The following table summarises calculated band gaps for 11 crystals that contain tin, obtained with HSE06 in VASP 6.6.1. The geometries were taken from an earlier relaxation with PBEsol. Of the quantities in the table, the mean atomic mass is the one that follows from the formula rather than from a calculation.

```
crystal      structure  mean atomic mass (u)  band gap (eV)
Mg4TiSnO8         P2/m                 27.98           4.48
Mg3ZnSn2O8        R-3m                 35.98           3.05
TiCd2SnO6           R3                 48.74           3.75
SnO2              Pbca                 50.24           2.94
CdSnO3            C2/m                 55.82           2.39
Si5Sn3            Cmm2                 62.07           0.34
Sr2HfSnS6        P-3m1                 66.48           1.48
ZrSnPb2O6         I4mm                 72.03           3.44
Cs2SnBr4Cl2     I4/mmm                 86.12           2.58
SnSe2             Pbca                 92.22           0.00
CsSn              Cmcm                125.81           0.00
```

On the whole, the mean atomic mass runs against the band gap, with crystals of larger band gap mostly showing a lower mean atomic mass. A counterexample is provided by ZrSnPb2O6, whose band gap of 3.44 eV is larger than the 2.39 eV of CdSnO3, while its mean atomic mass of 72.03 u is higher than that of CdSnO3, which is 55.82 u. For the 6 crystals that contain oxygen, the band gap averages 3.34 eV. The remaining entries average 0.88 eV.